### Surface energy and mean nearest-neighbour distance of films that contain iron

The following table contains calculated values: the surface energy and mean nearest-neighbour distance of 14 films that contain iron, obtained with MACE-MPA-0 in MACE 0.3.16.

| crystal | crystal structure | film | surface energy (J/m²) | mean nearest-neighbour distance (Å) |
|---|---|---|---|---|
| FeNi(11-20) | WC type | 7.4 Å | 2.6 | 2.43 |
| Fe3Ni2Pt(100) | C2/m | 11.5 Å | 2.3 | 2.50 |
| FeNiB2(010) | Pmn2_1 | 10.2 Å | 2.3 | 1.93 |
| Fe2Ni3Pt(110) | P4/mmm | 7.3 Å | 2.2 | 2.48 |
| FeSi(001) | P2_13 | 6.6 Å | 2.1 | 2.30 |
| AlFeCo2(110) | P4/mmm | 4.0 Å | 2.1 | 2.40 |
| MnFeNiPt(11-20) | R3m | 5.3 Å | 2.0 | 2.49 |
| FeNi2Pt2(10-11) | R-3m | 4.6 Å | 2.0 | 2.41 |
| FeCoPt2(110) | Pmmm | 6.5 Å | 1.7 | 2.62 |
| TaFeN2(11-20) | P-6m2 | 4.4 Å | 1.6 | 1.99 |
| Fe3Ge(111) | Cu3Au type | 4.2 Å | 1.5 | 2.49 |
| TiFeSb(110) | half-Heusler | 8.3 Å | 1.4 | 2.41 |
| NbFeO4(100) | Cmmm | 9.8 Å | 1.3 | 1.95 |
| FeAsS(010) | P2_1/c | 8.4 Å | 1.1 | 2.20 |

The highest surface energy is found for FeNi(11-20) and the lowest for FeAsS(010). Sorting the crystals by mean nearest-neighbour distance gives no recognizable order in the surface energy. FeNi(11-20) and TiFeSb(110) have nearly the same mean nearest-neighbour distance (2.43 Å and 2.41 Å) but clearly different surface energies: 2.6 J/m² and 1.4 J/m². Of the crystals in the table, 6 contain nickel. Their mean surface energy is 2.2 J/m², and that of the others 1.6 J/m².